Below are calculated distance to the site's neighbours, change in volume per atom and maximum gap near the Fermi level for 7 point defects in crystals that contain copper. The method throughout is PBEsol, and the code is VASP.

| crystal | crystal structure | defect | mean distance to neighbours (Å) | change in volume (%) | max. gap near the Fermi level (eV) |
|---|---|---|---|---|---|
| NbCu3Se4 | P-42m | Sb-doped, −3% biaxial strain in the (001) plane, cell of 32 atoms | 2.6838 | 0.01 | 1.0 |
| TaCu3S4 | P-43m | Cd-doped, cell of 32 atoms | 2.5849 | 2.89 | 1.7 |
| LaCuSeO | P4/nmm | 12.5% Sr | 2.4561 | 1.32 | 1.7 |
| VCu3Se4 | P-43m | 12.5% As | 2.3660 | −0.05 | 0.7 |
| GaCuO2 | P6_3/mmc | 6.25% F | 2.0941 | 2.18 | 0.5 |
| ZnCu2O4 | I4_1/amd | Ga-doped, cell of 28 atoms | 1.8724 | −0.21 | 0.2 |
| Cu5Ag3O4 | Pm | 12.5% N | 1.7783 | −0.41 | 0.2 |

The distance to the site's neighbours ranges from 1.7783 Å for Cu5Ag3O4 with 12.5% N up to 2.6838 Å for Sb-doped NbCu3Se4. The distance to the site's neighbours and the maximum gap near the Fermi level mostly rise together here, with a few crystals out of step.

For Sb-doped NbCu3Se4 and LaCuSeO with 12.5% Sr the rule breaks down. The distance to the site's neighbours is 2.6838 Å for Sb-doped NbCu3Se4 and 2.4561 Å for LaCuSeO with 12.5% Sr, while the maximum gap near the Fermi level is 1.0 eV for Sb-doped NbCu3Se4 and 1.7 eV for LaCuSeO with 12.5% Sr, so the maximum gap near the Fermi level of Sb-doped NbCu3Se4 is smaller. For the 4 entries that contain oxygen, the mean distance to the site's neighbours comes to 2.0502 Å. For all other entries it is 2.5449 Å.